### A table of band gap and electron affinity for films with (010) faces that contain arsenic

This table lists the band gap and electron affinity of 13 films with (010) faces that contain arsenic. The values were calculated with PBEsol in VASP 6.6.1.

```
crystal           crystal structure    film  band gap (eV)  electron affinity (eV)
Ga3InSb2AsP(010)                 Cm   4.2 Å            1.3                    3.78
Ga2AsN(010)                      Cm  10.7 Å            1.3                    4.01
Ga3InAs2P2(010)                  Cm  10.0 Å            0.8                    4.28
Al4Sb3As(010)                    Cm   4.3 Å            1.5                    3.81
AlB3As2P2(010)                   Cm   8.5 Å            0.4                    4.81
AlIn4Sb3As2(010)                 Cm   6.7 Å            0.2                    4.61
AlGa4As4P(010)                   Cm   6.0 Å            0.2                    4.98
Al2In2As3P(010)                  Cm   6.2 Å            0.4                    4.86
AlGa2As3(010)                  Imm2  18.1 Å            0.8                    4.29
AlIn2As2P(010)                 Imm2  12.5 Å            1.0                    3.99
LiAsSe2(010)                     Cc   8.1 Å            0.7                    4.63
Ga4Sb2AsP(010)                   Cm   8.3 Å            0.8                    4.06
Ga2In2SbAs3(010)                 Cm   4.2 Å            1.3                    3.71
```

When the electron affinity is larger, the band gap is usually smaller. One exception can be seen when Al4Sb3As(010) is compared with Ga2In2SbAs3(010). Al4Sb3As(010) has the larger electron affinity, 3.81 eV against 3.71 eV. But its band gap is larger, 1.5 eV against 1.3 eV. AlB3As2P2(010) and AlIn4Sb3As2(010) also do not follow the tendency. Of the two, AlB3As2P2(010) has the larger electron affinity, 4.81 eV compared with 4.61 eV. Its band gap, however, is larger. It is 0.4 eV for AlB3As2P2(010) and 0.2 eV for AlIn4Sb3As2(010).